Data on outward shift of the neighbours, maximum shift of a host atom and defect formation energy for point defects in crystals that contain germanium

For 14 point defects in crystals that contain germanium, the table reports outward shift of the neighbours, maximum shift of a host atom and defect formation energy. All entries come from rev-vdW-DF2 calculations run in VASP.

```
crystal     crystal structure                                              defect  mean outward shift of neighbours (Å)  max. shift of a host atom (Å)  defect formation energy (eV)
Sc2Ge2Te5               P-3m1         Te vacancy (next to 3 Sc), cell of 35 atoms                                 0.134                          0.134                           3.4
ScGe2SbTe5               P3m1  Ge-on-Te antisite (next to 3 Sc), cell of 36 atoms                                -0.106                          0.267                           2.9
Ge3I4Br2                P-3m1           I vacancy (site 1 of 2), cell of 35 atoms                                -0.192                          0.255                           2.6
Ge4SnTe4Se                R3m          Te vacancy (site 1 of 4), cell of 29 atoms                                -0.188                          0.463                           2.5
Ge2TeSe                   R3m                        Te vacancy, cell of 27 atoms                                -0.154                          0.359                           2.4
CrGeTe3                   R-3                        Cr vacancy, cell of 29 atoms                                 0.082                          0.110                           1.8
GeBi2Te4                 R-3m   Ge-on-Te antisite (3-fold site), cell of 28 atoms                                -0.250                          0.281                           1.5
GeSb2Se4                    –   Sb vacancy (site 2 of 2), sheet, cell of 27 atoms                                -0.060                          0.250                           1.5
GeSb2Te3S                 R3m                         S vacancy, cell of 27 atoms                                -0.031                          0.211                           1.5
Ge2SbAsTe5               P3m1         Te vacancy (next to 3 Sb), cell of 35 atoms                                -0.165                          0.186                           1.5
GeSb2S4                   R3m    Sb-on-S antisite (site 1 of 4), cell of 28 atoms                                 0.062                          0.106                           1.2
Ge2Sb2Te5               P-3m1                 Sb-on-Ge antisite, cell of 36 atoms                                 0.080                          0.138                           0.4
Ge3Sn                    P3m1   Sn-on-Ge antisite (site 5 of 6), cell of 32 atoms                                 0.106                          0.126                           0.2
PtGeSb2Te5               P3m1          Sb vacancy (site 2 of 2), cell of 35 atoms                                -0.114                          0.202                          -0.4
```

- At 0.463 Å, the maximum shift of a host atom of the Te vacancy in Ge4SnTe4Se is the largest listed. The Sb-on-S antisite in GeSb2S4 sits at the other end with 0.106 Å.
- In general, a larger maximum shift of a host atom goes with a smaller outward shift of the neighbours in this table.
- For the Te vacancy in Sc2Ge2Te5 (maximum shift of a host atom 0.134 Å, outward shift of the neighbours 0.134 Å) and the Sb-on-S antisite in GeSb2S4 (maximum shift of a host atom 0.106 Å, outward shift of the neighbours 0.062 Å), the tendency fails: the larger maximum shift of a host atom belongs to the Te vacancy in Sc2Ge2Te5, yet its outward shift of the neighbours is larger.